We calculated the volume per atom, formation energy and density of states near the Fermi level of 14 crystals of two elements. The method was r2SCAN, and the program was the unnamed code.

| crystal | structure | volume per atom (Å³) | formation energy (eV/atom) | DOS within 0.2 eV of the Fermi level (states/eV per atom) |
|---|---|---|---|---|
| Hf2Au | I4/mmm | 20.30 | −0.4616 | 0.308 |
| HfSi2 | I4/mmm | 15.91 | −0.2822 | 0.577 |
| Al4Cu3 | C2/m | 13.68 | −0.1094 | 0.317 |
| Pd2B | I4/mcm | 11.73 | −0.0867 | 0.369 |
| SnPb7 | P3m1 | 41.13 | 0.1722 | 0.240 |
| ZrCu | Cm | 17.35 | −0.1501 | 0.881 |
| ThAs2 | P4/nmm | 24.24 | −1.2220 | 0.320 |
| Cd3Ni | Cu3Au type | 17.54 | 0.0959 | 0.399 |
| InCu | CsCl type | 16.97 | 0.1399 | 0.378 |
| Nb2Ni | I4/mcm | 15.58 | −0.1726 | 1.095 |
| ZrTa | CsCl type | 20.25 | 0.2493 | 1.858 |
| CoPt | WC type | 13.37 | −0.0635 | 0.871 |
| Th2Si | I4/mcm | 27.28 | −0.5638 | 0.618 |
| Sn3Sb | Pmmm | 28.73 | 0.0954 | 0.526 |

ZrTa has the highest density of states near the Fermi level in the table, 1.858 states/eV per atom. SnPb7 has the lowest, 0.240 states/eV per atom. We see no clear link between the volume per atom and the density of states near the Fermi level in these data. Hf2Au and ZrTa are close in volume per atom, with 20.30 Å³ and 20.25 Å³. In density of states near the Fermi level they are far apart, at 0.308 states/eV per atom and 1.858 states/eV per atom.